# Crystals of space group P3m1 that contain nitrogen: minimum optical phonon frequency, density and maximum zone-centre phonon frequency without LO shift

The table lists minimum optical phonon frequency, density and maximum zone-centre phonon frequency without LO shift for 11 crystals of space group P3m1 that contain nitrogen. All values were calculated with PBEsol in VASP.

<table>
<tr><th>crystal</th><th>min. optical phonon at Γ (cm⁻¹)</th><th>density (g/cm³)</th><th>max. phonon at Γ, no LO shift (cm⁻¹)</th></tr>
<tr><td>MgHgNF</td><td>−50.2</td><td>6.745</td><td>578.4</td></tr>
<tr><td>AlGa2P2N</td><td>81.2</td><td>3.896</td><td>579.7</td></tr>
<tr><td>YAlInN3</td><td>105.5</td><td>6.431</td><td>627.4</td></tr>
<tr><td>MgGeSbN</td><td>100.4</td><td>4.722</td><td>646.6</td></tr>
<tr><td>ScGaIn2N4</td><td>64.8</td><td>5.874</td><td>651.4</td></tr>
<tr><td>Ti2NbCN2</td><td>159.2</td><td>6.385</td><td>661.2</td></tr>
<tr><td>ZrNb3C2N2</td><td>111.0</td><td>7.940</td><td>717.3</td></tr>
<tr><td>VWCN</td><td>248.8</td><td>11.444</td><td>730.6</td></tr>
<tr><td>MgSiSbN</td><td>107.2</td><td>3.989</td><td>855.0</td></tr>
<tr><td>GaBAsN</td><td>109.9</td><td>5.535</td><td>874.2</td></tr>
<tr><td>In3BN4</td><td>−281.6</td><td>6.495</td><td>1153.4</td></tr>
</table>

The density and the minimum optical phonon frequency show no clear relation in this table. The table lists imaginary frequencies as negative values. Any imaginary frequency means this form of the structure is not stable. Whether each crystal can be made is not shown here. Some are purely hypothetical.